For 13 crystals of three elements, the density of states near the Fermi level, elastic constant C11, shear modulus and mean nearest-neighbour distance were computed at the PBE level with VASP 6.6.1. The values are given in the table.

```
crystal      structure  DOS within 0.2 eV of the Fermi level (states/eV per atom)  C11 (GPa)  shear modulus (GPa)  mean nearest-neighbour distance (Å)
HfTiN2          P4/nmm                                                       0.40      479.6                  163                                 2.12
TaWMo2         Heusler                                                       0.45      448.8                  114                                 2.77
Hf3BC2          I4/mmm                                                       0.27      398.4                  148                                 2.30
Nb2SiN          P4/mmm                                                       0.62      313.2                   95                                 2.40
TaMoSi2           R-3m                                                       0.91      229.7                   41                                 2.52
Al4Ni3Rh         Im-3m                                                       0.55      192.3                   58                                 2.54
NbAl2Ni          I-4m2                                                       0.87      181.2                   47                                 2.69
Ni2SbAs          P-6m2                                                       0.56      174.2                   41                                 2.49
Pd8PI              P-4                                                       0.47      169.2                   33                                 2.41
Mg3ZnN           Pm-3m                                                       0.34      124.5                   48                                 2.32
AgHgO     half-Heusler                                                       0.26      117.3                    9                                 2.56
BaMg4Si3        P4/mmm                                                       0.17      106.1                   42                                 2.78
Mg2MnIn        Heusler                                                       0.64       48.8                   13                                 2.97
```

Among these crystals, the shear modulus was highest for HfTiN2, with 163 GPa, and lowest for AgHgO, with 9 GPa. The elastic constant C11 tended to rise with the shear modulus. Against this tendency, the shear modulus of Mg3ZnN (48 GPa) exceeded that of TaMoSi2 (41 GPa), while the elastic constant C11 of Mg3ZnN, at 124.5 GPa, was lower than that of TaMoSi2, at 229.7 GPa. The trend was likewise not followed by BaMg4Si3 relative to Pd8PI. The shear modulus was 42 GPa for BaMg4Si3 and 33 GPa for Pd8PI, while the elastic constant C11 was 106.1 GPa for BaMg4Si3 and 169.2 GPa for Pd8PI, so a higher shear modulus was paired with an elastic constant C11 that was lower. A mean shear modulus of 102 GPa was found for the 3 crystals that contain nitrogen, and one of 55 GPa for the rest.